Calculated band gap and ionisation energy for films with (0001) faces that contain oxygen

Calculated band gap and ionisation energy of 7 films with (0001) faces that contain oxygen are collected in the table. All values were obtained with rSCAN in VASP. The geometries entering these calculations had been relaxed with PBEsol.

```
crystal        crystal structure                    film  band gap (eV)  ionisation energy (eV)
Al2O3(0001)                 R-3c                  13.0 Å          5.638                   6.987
SiO2(0001)                     –   7 Å, O at the surface          4.189                   8.932
Sc2O3(0001)                P-3m1                  22.2 Å          4.102                   7.250
GeO2(0001)                P3_221                   9.5 Å          3.959                   8.728
Ga2O3(0001)                 R-3c                  13.5 Å          3.458                   7.321
Si2SO3(0001)                   –   7 Å, S at the surface          3.365                   7.512
Si2SeO3(0001)                  –  7 Å, Se at the surface          2.798                   6.802
```

Ordering the crystals by ionisation energy does not produce a recognizable trend in the band gap. Crystals that contain silicon, 3 in number, have a mean band gap of 3.451 eV, whereas the others have one of 4.289 eV. The band gap spans from 2.798 eV for Si2SeO3(0001) to 5.638 eV for Al2O3(0001).